Longitudinal speed of sound, volume per atom and elastic constant C12 for a set of crystals of space group Pm-3m

Consider 16 crystals of space group Pm-3m. For each of them, longitudinal speed of sound, volume per atom and elastic constant C12 were calculated with PBE, using VASP 6.6.1, and the results are collected in the table.

```
crystal,longitudinal speed of sound (km/s),volume per atom (Å³),C12 (GPa)
GaCd3N,3.341,20.14,54.5
Ti3TaC4,8.465,10.47,131.9
CeB6,8.213,9.97,15.1
Nb3MoN4,7.399,10.64,152.8
ScTi3N4,9.901,10.01,114.0
Yb3SnO,3.640,21.45,28.6
Ta3MoC4,6.889,11.04,127.5
Sc3GaC,7.342,18.02,36.3
Ti3TlN,5.004,14.94,135.9
Sc3SnB,6.353,20.19,27.8
ZrHf3N4,6.270,11.78,113.6
Ga3AlN4,8.117,9.44,162.6
HfTa3C4,6.582,11.50,112.2
Hf3InN4,5.565,12.15,118.2
Pb4Se3S,3.286,29.40,14.2
Sb,3.592,30.25,14.4
```

If the rows are compared pairwise, the one with the larger volume per atom usually has the lower longitudinal speed of sound. Compare Sc3GaC with ZrHf3N4. With 18.02 Å³ against 11.78 Å³, Sc3GaC has the larger volume per atom, and still its longitudinal speed of sound is higher: 7.342 km/s against 6.270 km/s.

Splitting the table helps. For the 3 crystals that contain scandium, the mean longitudinal speed of sound is 7.865 km/s, and for the remaining ones it is 5.874 km/s. The longitudinal speed of sound ranges from 3.286 km/s for Pb4Se3S up to 9.901 km/s for ScTi3N4.